**Calculated surface energy and mean nearest-neighbour distance of films that contain selenium**

The table below gives the surface energy and mean nearest-neighbour distance for 12 films that contain selenium. All values were obtained from PET-OMAD-S calculations carried out in UPET 0.3.1.

| crystal | crystal structure | film | surface energy (J/m²) | mean nearest-neighbour distance (Å) |
|---|---|---|---|---|
| HgSe(10-10) | wurtzite | 11.3 Å | 0.16 | 2.601 |
| CdSn3Se4(10-10) | R-3m | 3.6 Å | 0.41 | 2.657 |
| Zn2CdSe3(11-20) | P3m1 | 4.0 Å | 0.29 | 2.401 |
| Pb5Te2Se2S(010) | R3m | 4.4 Å | 0.25 | 2.830 |
| PtTeSe(10-10) | P-3m1 | 13.6 Å | 0.72 | 2.577 |
| InCuSe2(110) | I-42d | 10.2 Å | 0.37 | 2.410 |
| MgCd2Te2Se(010) | Cm | 6.7 Å | 0.32 | 2.636 |
| Ge2SnSe2S(11-20) | P3m1 | 4.0 Å | 0.25 | 2.531 |
| Pb4Te2SeS(010) | C2/m | 4.4 Å | 0.25 | 2.832 |
| TlCu2Se2(101) | I4/mmm | 3.7 Å | 0.37 | 2.465 |
| SnPb4Se5(100) | I4/mmm | 6.4 Å | 0.58 | 2.860 |
| Cd2Hg2Te3Se(11-20) | R3m | 4.6 Å | 0.18 | 2.684 |

No systematic correlation between the mean nearest-neighbour distance and the surface energy is apparent in these data. Of all entries, the mean nearest-neighbour distance is largest for SnPb4Se5(100), at 2.860 Å, and smallest for Zn2CdSe3(11-20), at 2.401 Å.